Below are the distance to the site's neighbours, density of states near the Fermi level and change in volume per atom of 16 point defects in crystals that contain niobium, all calculated in Quantum ESPRESSO 7.5 at the PBEsol level.

```
crystal	crystal structure	defect	mean distance to neighbours (Å)	DOS within 0.4 eV of the Fermi level (states/eV per atom)	change in volume (%)
Nb	bcc	Pb-doped, cell of 32 atoms	2.9143	1.25	0.9
Ta2NbRu9	Cmmm	5.56% Pt	2.7456	1.02	0.3
Nb2Co3Ru3	P-4m2	16.7% Au	2.6827	1.01	1.3
Nb3W	Pmmm	16.7% Ta, −0.8% biaxial strain in the (100) plane	2.7955	1.00	-0.1
NbAl2Co	P4/mmm	25% Hf	2.7413	0.76	1.6
NbAl2Ru	I-4m2	Ag-doped, cell of 32 atoms	2.8107	0.57	1.3
TaNbC	P3m1	16.7% Sc	2.2546	0.47	1.2
Ti3Nb2N5	I4/mmm	20% P	2.4983	0.44	15.0
ZrTi3Nb2N6	P4/mmm	8.33% C	2.1425	0.43	0.4
Ti5NbN6	P-3m1	16.7% C	2.1336	0.38	1.1
TaNb3N4	P-6m2	25% O	2.2694	0.38	1.5
Nb2AsC	P6_3/mmc	12.5% B	2.2551	0.34	0.5
TiNbC2	R-3m	25% B	2.2393	0.30	2.4
Ta2NbN3	Amm2	16.7% O	2.2358	0.28	0.5
Hf2TaNbC4	P2/m	25% B	2.2944	0.26	2.3
TaNb7N8	Pmm2	14.3% V	2.1381	0.24	-2.3
```

Pb-doped Nb has the highest density of states near the Fermi level in the table, 1.25 states/eV per atom, and TaNb7N8 with 14.3% V the lowest, 0.24 states/eV per atom. Crystals with a higher density of states near the Fermi level mostly have a larger distance to the site's neighbours as well. The trend fails for ZrTi3Nb2N6 with 8.33% C against Hf2TaNbC4 with 25% B. With the higher density of states near the Fermi level (0.43 states/eV per atom against 0.26 states/eV per atom), ZrTi3Nb2N6 with 8.33% C has the smaller distance to the site's neighbours (2.1425 Å against 2.2944 Å). Mean density of states near the Fermi level: 0.87 states/eV per atom for the 3 crystals that contain ruthenium, 0.50 states/eV per atom for the rest.